The table below lists band gaps for 14 crystals that contain fluorine. These are calculated values, obtained with r2SCAN using Quantum ESPRESSO 7.5. Keep in mind that the average atomic mass is simply worked out from the formula and involves no calculation of the crystal.

| crystal | structure | mean atomic mass (u) | band gap (eV) |
|---|---|---|---|
| LiF | rock salt | 12.97 | 10.456 |
| K2SiF6 | Fm-3m | 24.47 | 8.599 |
| Rb2SiF6 | Fm-3m | 34.78 | 8.266 |
| MgF2 | rutile | 20.77 | 8.146 |
| Na3ScF6 | P2_1/c | 22.79 | 8.039 |
| Na3YF6 | P2_1/c | 27.19 | 7.612 |
| NaF | rock salt | 20.99 | 7.377 |
| SrClF | P4/nmm | 47.36 | 6.592 |
| BaClF | P4/nmm | 63.93 | 6.000 |
| CdF2 | fluorite | 50.14 | 3.650 |
| Cd2HF3 | Pn-3m | 47.14 | 3.221 |
| LiAgF2 | P4/mmm | 38.20 | 0.835 |
| RbWN2F | P4/mmm | 63.26 | 0.000 |
| RbWP2F | P4/mmm | 70.05 | 0.000 |

If you compare band gaps and mean atomic masses, the crystals with the larger band gaps mostly have the lower mean atomic masses. An example that does not fit is Rb2SiF6 against NaF: 8.266 eV against 7.377 eV in band gap, but 34.78 u against 20.99 u in mean atomic mass, so the mean atomic mass of Rb2SiF6 is higher. Splitting the table helps here: the 3 crystals that contain rubidium average 2.755 eV in band gap, the others 6.412 eV.